The table below gives the calculated Poisson's ratio and Debye temperature of 10 crystals with the zinc-blende structure, obtained with PET-MAD-S 1.6 in UPET.

```
crystal,Poisson's ratio,elastic Debye temperature (K)
BN,0.12,1853.0
BAs,0.15,655.4
GaP,0.24,420.0
AlAs,0.25,383.6
CuS,0.39,290.8
ZnSe,0.29,280.5
CuSe,0.40,210.0
CuTe,0.39,175.2
InBi,0.29,151.7
YP,0.46,137.4
```

On the whole, the Poisson's ratio is lower where the Debye temperature is higher. Compare CuS and InBi: 290.8 K against 151.7 K for the Debye temperature, but 0.39 against 0.29 for the Poisson's ratio, so the Poisson's ratio of CuS is higher despite its higher Debye temperature.

The 3 crystals that contain copper have a mean Poisson's ratio of 0.39, against 0.26 for the rest. The series CuS 0.39, CuSe 0.40, CuTe 0.39 changes one element down a group, but the Poisson's ratio neither rises nor falls throughout. At the top end, YP reaches a Poisson's ratio of 0.46, and at the bottom end BN has 0.12.